The formation energy, density and Fermi velocity of 11 crystals of space group Pmmm were calculated with PBEsol, using VASP 6.6.1, and are collected in the table. Unlike the other columns, the mean atomic mass comes directly from the formula.

```
crystal,formation energy (eV/atom),density (g/cm³),mean Fermi velocity (×10⁵ m/s),mean atomic mass (u)
NiPtIr2,0.078,19.646,3.010,159.6
PdPt3,-0.024,19.325,3.065,172.9
Co2NiPt,-0.030,13.165,2.899,92.9
TaCo2Mo,-0.063,12.552,4.115,98.7
TiCoNiIr,-0.518,12.163,2.954,89.4
Fe2CoAg,0.254,9.214,3.381,69.6
FeCo3,0.032,9.131,3.045,58.2
HfNbSi2,-0.468,8.413,5.290,81.9
AlRhRu,0.234,7.823,3.043,77.0
AlRhMo,0.226,7.389,3.909,75.3
VCoSi2,-0.439,6.016,2.097,41.5
```

On the whole, the mean atomic mass is higher where the density is higher. Fe2CoAg and HfNbSi2 go against this: Fe2CoAg has the higher density (9.214 g/cm³ against 8.413 g/cm³), yet its mean atomic mass is lower (69.6 u against 81.9 u). Although the atoms of HfNbSi2 are heavier, it is the less dense of the two because they take up more room: 16.164 Å³ per atom against 12.547 Å³ for Fe2CoAg. FeCo3 and AlRhRu are a further exception. FeCo3 has the higher density (9.131 g/cm³ against 7.823 g/cm³), yet its mean atomic mass of 58.2 u is lower than that of AlRhRu, which is 77.0 u. Density is mass per volume, and here the volume decides it: 16.340 Å³ per atom in AlRhRu against 10.577 Å³ in FeCo3. Hence AlRhRu is less dense despite its heavier atoms. Crystals that contain platinum (3 of them) have an average density of 17.379 g/cm³, and the others one of 9.088 g/cm³. The extremes of density are NiPtIr2 with 19.646 g/cm³ and VCoSi2 with 6.016 g/cm³.